### Computed elastic constant C33, elastic constant C13 and Debye temperature for crystals of three elements

Below are calculated values for 7 crystals of three elements. The table gives the elastic constant C33, elastic constant C13 and Debye temperature, computed with rVV10 in the unnamed plane-wave code.

```json
[
  {"crystal": "Ga4BiSb3", "structure": "I4mm", "C33 (GPa)": 26.29, "C13 (GPa)": 29.78, "elastic Debye temperature (K)": 129},
  {"crystal": "Na2ReCl6", "structure": "R-3", "C33 (GPa)": 27.15, "C13 (GPa)": 14.53, "elastic Debye temperature (K)": 157},
  {"crystal": "Ge4SeS3", "structure": "R3m", "C33 (GPa)": 37.85, "C13 (GPa)": 28.26, "elastic Debye temperature (K)": 268},
  {"crystal": "ZnPbS2", "structure": "P6_3mc", "C33 (GPa)": 85.14, "C13 (GPa)": 25.80, "elastic Debye temperature (K)": 194},
  {"crystal": "YInP2", "structure": "P4/mmm", "C33 (GPa)": 132.91, "C13 (GPa)": 39.73, "elastic Debye temperature (K)": 328},
  {"crystal": "TiInP2", "structure": "P4/mmm", "C33 (GPa)": 146.85, "C13 (GPa)": 44.11, "elastic Debye temperature (K)": 391},
  {"crystal": "Co3IrSi4", "structure": "R3", "C33 (GPa)": 372.68, "C13 (GPa)": 150.51, "elastic Debye temperature (K)": 481}
]
```

As a tendency, the elastic constant C33 is higher in crystals whose Debye temperature is higher. Compare Ge4SeS3 with ZnPbS2. The Debye temperature is 268 K for Ge4SeS3 and 194 K for ZnPbS2. The elastic constant C33 is 37.85 GPa for Ge4SeS3 and 85.14 GPa for ZnPbS2, so it is lower for the crystal with the higher Debye temperature. The Debye temperature is highest for Co3IrSi4 (481 K) and lowest for Ga4BiSb3 (129 K).